# Data for crystals of four elements: Young's modulus, elastic constant C33 and formation energy

Calculations with PET-OMat-S in UPET 0.3.1 were performed for 11 crystals of four elements, and the resulting Young's modulus, elastic constant C33 and formation energy are collected in the table below.

```
crystal,Young's modulus (GPa),C33 (GPa),formation energy (eV/atom)
Ti4AlCoN2 (P-6m2),221,286,-1.086
TiAlCoIr (P4mm),202,232,-0.743
Al4Ni2AgRh (P4/mmm),125,165,-0.548
ZnCd3Te3Se (R3m),40,69,-0.489
AlGa2In2N5 (I-4m2),208,216,-0.432
Ni2Ir2SiGe (P4mm),185,356,-0.325
TaNbCr2C2 (P3m1),259,394,-0.246
TaInCoRu (P4mm),184,188,-0.211
LuMgAl3In3 (P-4m2),53,83,-0.113
AlInSbN (P3m1),51,131,-0.009
Fe6Si3SnPb2 (P3m1),138,211,0.043
```

The lowest Young's modulus is obtained for ZnCd3Te3Se, with 40 GPa, and the highest for TaNbCr2C2, with 259 GPa. Crystals with a higher elastic constant C33 mostly have a higher Young's modulus as well. An exception is found in Ni2Ir2SiGe and AlGa2In2N5: Ni2Ir2SiGe has the higher elastic constant C33 of the two (356 GPa against 216 GPa), yet its Young's modulus is lower than that of AlGa2In2N5 (185 GPa against 208 GPa).